The table below collects the band gap and effective electron mass for 9 crystals that contain silicon, computed with r2SCAN in VASP 6.6.1.

| crystal | band gap (eV) | electron mass (mₑ) |
|---|---|---|
| Si5Ge7 (R3) | 0.525 | 0.281 |
| Ca2TiSiO6 (Fm-3m) | 2.882 | 1.100 |
| HfSiGeO6 (P2) | 5.066 | 0.610 |
| La2MgSiO6 (P4/mmm) | 3.668 | 0.574 |
| K3SiBr7 (P4/mbm) | 2.287 | 0.938 |
| MgSiP2 (I-42d) | 1.620 | 0.347 |
| Si3Ge2CN8 (Pm) | 1.894 | 0.495 |
| Si5Ge2PbC4 (R3) | 0.329 | 0.550 |
| Cd3SiGe2N6 (C2/m) | 0.992 | 0.152 |

- Of all the crystals here, HfSiGeO6 gives the largest band gap, 5.066 eV, and Si5Ge2PbC4 the smallest band gap, 0.329 eV.
- There's a trend here: go to a larger band gap and the effective electron mass tends to be larger too.
- Not every pair fits. With 5.066 eV, HfSiGeO6 has a larger band gap than Ca2TiSiO6 (2.882 eV), and still its effective electron mass of 0.610 mₑ is smaller than that of Ca2TiSiO6, 1.100 mₑ.
- Split the table into the 3 crystals that contain oxygen and the others, and the mean band gap is 3.872 eV for the first group and 1.274 eV for the second.